For 17 point defects in crystals that contain germanium, the distance to the site's neighbours and change in volume per atom given here were computed at the SevenNet-0 level using SevenNet.

<table>
<tr><th>crystal</th><th>crystal structure</th><th>defect</th><th>mean distance to neighbours (Å)</th><th>change in volume (%)</th></tr>
<tr><td>TiNi4GeO8</td><td>F-43m</td><td>3.12% N</td><td>1.86</td><td>0.0</td></tr>
<tr><td>Si3GeO8</td><td>C2/m</td><td>12.5% N</td><td>1.87</td><td>1.4</td></tr>
<tr><td>ZrHfGe2O8</td><td>I-4m2</td><td>Sb-doped, cell of 36 atoms</td><td>1.90</td><td>1.9</td></tr>
<tr><td>Si2GeN4</td><td>P2_1/m</td><td>Bi-doped, cell of 28 atoms</td><td>2.08</td><td>6.1</td></tr>
<tr><td>SiGe2C</td><td>P3m1</td><td>Al-doped, cell of 36 atoms</td><td>2.10</td><td>−0.2</td></tr>
<tr><td>Mg2SiGeO6</td><td>R3</td><td>In-doped, cell of 40 atoms</td><td>2.14</td><td>4.7</td></tr>
<tr><td>Al4GeO8</td><td>C2/m</td><td>Cd-doped, cell of 26 atoms</td><td>2.23</td><td>6.2</td></tr>
<tr><td>Si10GeSn</td><td>Cm</td><td>Al-doped, cell of 36 atoms</td><td>2.47</td><td>0.7</td></tr>
<tr><td>Si2Ge3Sn</td><td>P3m1</td><td>Ta-doped, cell of 24 atoms</td><td>2.50</td><td>−1.9</td></tr>
<tr><td>Cu2GeS3</td><td>Imm2</td><td>Sb-doped, cell of 30 atoms</td><td>2.56</td><td>2.4</td></tr>
<tr><td>PdGe</td><td>Pnma</td><td>6.25% Si</td><td>2.61</td><td>−0.7</td></tr>
<tr><td>MgGeP2</td><td>I-42d</td><td>12.5% Pb</td><td>2.62</td><td>2.7</td></tr>
<tr><td>MoSiGe</td><td>I4mm</td><td>As-doped, cell of 27 atoms</td><td>2.70</td><td>0.0</td></tr>
<tr><td>Si6Ge5Sn</td><td>Cm</td><td>Bi-doped, cell of 24 atoms</td><td>2.72</td><td>3.3</td></tr>
<tr><td>Ru4SiGe3</td><td>R3</td><td>Ir-doped, cell of 32 atoms</td><td>2.80</td><td>0.2</td></tr>
<tr><td>Zr2SiGe</td><td>P2_1/m</td><td>12.5% Nb</td><td>2.80</td><td>−1.6</td></tr>
<tr><td>CaPd2Ge2</td><td>I4/mmm</td><td>Pb-doped, cell of 25 atoms</td><td>2.86</td><td>4.3</td></tr>
</table>

Of all entries, Cd-doped Al4GeO8 shows the largest change in volume per atom (6.2 %). At the other end stands Ta-doped Si2Ge3Sn, with −1.9 %. In this set of crystals, the change in volume per atom shows no clear dependence on the distance to the site's neighbours. PdGe with 6.25% Si and MgGeP2 with 12.5% Pb have nearly the same distance to the site's neighbours (2.61 Å and 2.62 Å) but clearly different changes in volume per atom (−0.7 % and 2.7 %).